This table gives density of states near the Fermi level, lattice parameter a and formation energy for 6 crystals of space group P-6m2 that contain nitrogen. None of these values are measured. They come from PW91 calculations carried out in VASP. Unlike the other columns, the mean atomic mass follows from the chemical formula and needs no calculation.

```
crystal    mean atomic mass (u)  DOS within 0.2 eV of the Fermi level (states/eV per atom)  a (Å)  formation energy (eV/atom)
ZrHfN2                    74.43                                                      0.270   3.17                     -1.7602
HfTiN2                    63.59                                                      0.283   3.06                     -1.6828
Zr2HfTaN4                 74.74                                                      0.372   3.12                     -1.5841
Zr2TaSbN4                 67.65                                                      0.403   3.15                     -0.8800
Zr2TaNbN4                 64.04                                                      0.406   3.08                     -1.4066
HfRuN2                    76.89                                                      0.720   3.13                     -0.2253
```

The formation energy and the density of states near the Fermi level tend to go together in this table: a higher formation energy usually comes with a higher density of states near the Fermi level. Zr2TaSbN4 and Zr2TaNbN4 go against this trend. Zr2TaSbN4 has the higher formation energy of the two (-0.8800 eV/atom against -1.4066 eV/atom), yet its density of states near the Fermi level (0.403 states/eV per atom) is lower than that of Zr2TaNbN4 (0.406 states/eV per atom). Looking at the formation energy column, the largest value is -0.2253 eV/atom for HfRuN2 and the smallest is -1.7602 eV/atom for ZrHfN2.